# Distance to the site's neighbours and maximum atomic spin moment of point defects in crystals that contain sulfur

For 6 point defects in crystals that contain sulfur, the distance to the site's neighbours and maximum atomic spin moment were calculated with PBE using the unnamed code, and the results are collected below.

```
crystal       crystal structure                            defect  mean distance to neighbours (Å)  max. spin moment of an atom (μB)
Rb2MnS2                    Ibam        Cu-doped, cell of 30 atoms                           2.4124                              4.04
Mo3Se2S4                      –  I-doped, sheet, cell of 27 atoms                           2.8761                              0.40
Zr2Sn2SeS7                   Cm         P-doped, cell of 24 atoms                           2.6687                              0.40
Hg3S2Cl2                  I2_13        As-doped, cell of 28 atoms                           2.5416                              0.22
Mg4ZnHgSe2S4                 Cm        Bi-doped, cell of 24 atoms                           2.7776                              0.19
La4MgS6O                 P6_3mc        Bi-doped, cell of 48 atoms                           2.8943                              0.15
```

The distance to the site's neighbours ranges from 2.4124 Å for Cu-doped Rb2MnS2 up to 2.8943 Å for Bi-doped La4MgS6O. As a rule, the maximum atomic spin moment goes down as the distance to the site's neighbours goes up, though not in every case.

I-doped Mo3Se2S4 and As-doped Hg3S2Cl2 go against this: I-doped Mo3Se2S4 has a distance to the site's neighbours of 2.8761 Å and As-doped Hg3S2Cl2 one of 2.5416 Å, but the maximum atomic spin moment is 0.40 μB for I-doped Mo3Se2S4 and 0.22 μB for As-doped Hg3S2Cl2, so that of I-doped Mo3Se2S4 is larger. Splitting the table helps here: 3 crystals contain selenium, with a mean distance to the site's neighbours of 2.7741 Å, against 2.6161 Å for the others.